Mean nearest-neighbour distance and formation energy of crystals of four elements

Below you'll find 11 crystals of four elements with their mean nearest-neighbour distance and formation energy. These are calculated values. The method was PBE, run in VASP.

```
crystal,mean nearest-neighbour distance (Å),formation energy (eV/atom)
Nb2NiWMo4 (P4/nmm),2.72,0.08
Ag3Bi2SbTe6 (P-3m1),3.06,-0.13
Al2In3As4P (Imm2),2.52,-0.33
TiTa2Si4Ge2 (C222),2.60,-0.43
CoPd5Si2Ge (Amm2),2.40,-0.53
Cs3K3ZnSe4 (P6_3mc),3.03,-1.05
TiNbVN3 (Imm2),2.10,-1.24
Ga6BiPO14 (R3m),1.83,-1.64
Mg2ZnCdO4 (Pm),2.02,-1.92
WSi2GeO8 (Pm),1.83,-2.12
Sr2HfNbO6 (P4/mmm),2.21,-3.10
```

Nb2NiWMo4 comes out with the highest formation energy, 0.08 eV/atom. At the other end is Sr2HfNbO6, with -3.10 eV/atom. Crystals with a higher formation energy mostly have a larger mean nearest-neighbour distance as well. It is a tendency, not a strict rule.

Against this, Al2In3As4P has a higher formation energy than Cs3K3ZnSe4 (-0.33 eV/atom against -1.05 eV/atom). Its mean nearest-neighbour distance, 2.52 Å, is smaller than that of Cs3K3ZnSe4, 3.03 Å. The mean formation energy is -2.19 eV/atom for the 4 crystals that contain oxygen. It is -0.52 eV/atom for all others.